**Table of volume per atom and maximum zone-centre phonon frequency without LO shift for crystals that contain cadmium**

For 16 crystals that contain cadmium, the volume per atom and maximum zone-centre phonon frequency without LO shift were calculated with PET-MAD-S 1.6 using UPET. The results are collected in the following table. Mean atomic masses are also listed. They follow from the formula of each crystal rather than from the calculations.

| crystal | structure | volume per atom (Å³) | mean atomic mass (u) | max. phonon at Γ, no LO shift (cm⁻¹) |
|---|---|---|---|---|
| ZnCdW2O8 | P2 | 11.749 | 56.12 | 875.6 |
| Zn3CdF8 | Pm-3m | 11.024 | 38.38 | 476.4 |
| CdAu2SiS4 | I-42m | 21.861 | 82.83 | 469.8 |
| Cd2NF | P-3m1 | 14.508 | 64.46 | 451.6 |
| NaYCdN2 | P-4m2 | 20.084 | 50.46 | 417.4 |
| SrCdF4 | P4/nmm | 14.487 | 46.00 | 393.2 |
| AlCd2AuSe4 | I-42m | 26.440 | 95.58 | 340.2 |
| Zn4CdSe2S3 | R3m | 21.958 | 62.81 | 333.2 |
| Mg4CdSe5 | R3m | 26.866 | 60.45 | 330.9 |
| CdPd2 | cubic Laves | 17.155 | 108.42 | 312.6 |
| MgCdSe2 | P3m1 | 27.548 | 73.66 | 279.1 |
| Zn2CdTe3 | I-4m2 | 30.624 | 104.33 | 184.3 |
| CdPbSe2 | R3m | 33.748 | 119.39 | 174.9 |
| ZnCdTe2 | P3m1 | 31.765 | 108.25 | 174.4 |
| Cd2TeSe | P3m1 | 32.041 | 107.85 | 169.4 |
| CdTe | zinc blende | 35.207 | 120.00 | 132.2 |

Crystals with a higher maximum zone-centre phonon frequency without LO shift tend to have a smaller volume per atom, although the relation is not strict. Against this tendency, CdAu2SiS4 has a higher maximum zone-centre phonon frequency without LO shift than SrCdF4 (469.8 cm⁻¹ and 393.2 cm⁻¹) but a larger volume per atom (21.861 Å³ and 14.487 Å³). With a maximum zone-centre phonon frequency without LO shift of 476.4 cm⁻¹, Zn3CdF8 is nearly matched by CdAu2SiS4 (469.8 cm⁻¹) in this respect, yet the volume per atom differs markedly, being 11.024 Å³ for Zn3CdF8 and 21.861 Å³ for CdAu2SiS4. A comparison of group means shows that the 4 crystals that contain tellurium average 165.1 cm⁻¹ in maximum zone-centre phonon frequency without LO shift, and the others 404.6 cm⁻¹.